For 7 crystals with the fluorite structure, the lattice parameter a and density were calculated with PBE using VASP, and the results are given below. The mean atomic mass is taken from the formula, so it is not an output of the calculations.

| crystal | a (Å) | density (g/cm³) | mean atomic mass (u) |
|---|---|---|---|
| AlRh2 | 5.74 | 8.18 | 78 |
| CaF2 | 5.51 | 3.09 | 26 |
| MoSb2 | 6.60 | 7.85 | 113 |
| MoAs2 | 6.14 | 7.06 | 82 |
| WSb2 | 6.62 | 9.78 | 142 |
| MoBi2 | 6.86 | 10.59 | 171 |
| SbAs2 | 6.79 | 5.75 | 91 |

The density of MoBi2, 10.59 g/cm³, is the highest value in the table, and that of CaF2, 3.09 g/cm³, is the lowest. Crystals with a higher mean atomic mass mostly have a higher density as well. An exception is SbAs2, whose mean atomic mass of 91 u is higher than that of AlRh2 (78 u), while its density, 5.75 g/cm³, is lower than that of AlRh2, 8.18 g/cm³. The atoms of SbAs2 are heavier on average, yet SbAs2 is the less dense of the two. This is because they take up more room, with a volume per atom of 26.13 Å³ against 15.76 Å³ for AlRh2. For MoAs2 7.06 g/cm³, MoSb2 7.85 g/cm³, MoBi2 10.59 g/cm³, one element goes down its group from crystal to crystal, and each step raises the density.